Each row is one of 7 crystals that contain antimony. The columns give the mean nearest-neighbour distance, maximum zone-centre phonon frequency without LO shift and formation energy. These were calculated in UPET 0.3.1 with PET-OMat-S.

```
crystal,structure,mean nearest-neighbour distance (Å),"max. phonon at Γ, no LO shift (cm⁻¹)",formation energy (eV/atom)
YMgBiSb,P4/nmm,3.1110,229.1,-0.54
InSb,P4/mmm,3.0716,107.7,0.07
Sm2AgAuSb4,P-4m2,3.0303,146.0,-0.68
GaIn3Sb4,Cm,2.7860,187.4,-0.11
Ru2Sb2TeS,P2_1,2.5042,348.4,-0.33
InB6Sb7,R3m,2.3368,606.1,0.39
Al3BSbAs2P,Amm2,2.2739,544.7,-0.24
```

The largest value of the mean nearest-neighbour distance is 3.1110 Å, for YMgBiSb. The smallest is 2.2739 Å, for Al3BSbAs2P. The maximum zone-centre phonon frequency without LO shift and the mean nearest-neighbour distance tend to move in opposite directions. A higher maximum zone-centre phonon frequency without LO shift mostly goes with a smaller mean nearest-neighbour distance. The tendency does not hold for YMgBiSb and Sm2AgAuSb4. The maximum zone-centre phonon frequency without LO shift of YMgBiSb is higher (229.1 cm⁻¹, against 146.0 cm⁻¹ for Sm2AgAuSb4). Its mean nearest-neighbour distance is larger (3.1110 Å, against 3.0303 Å).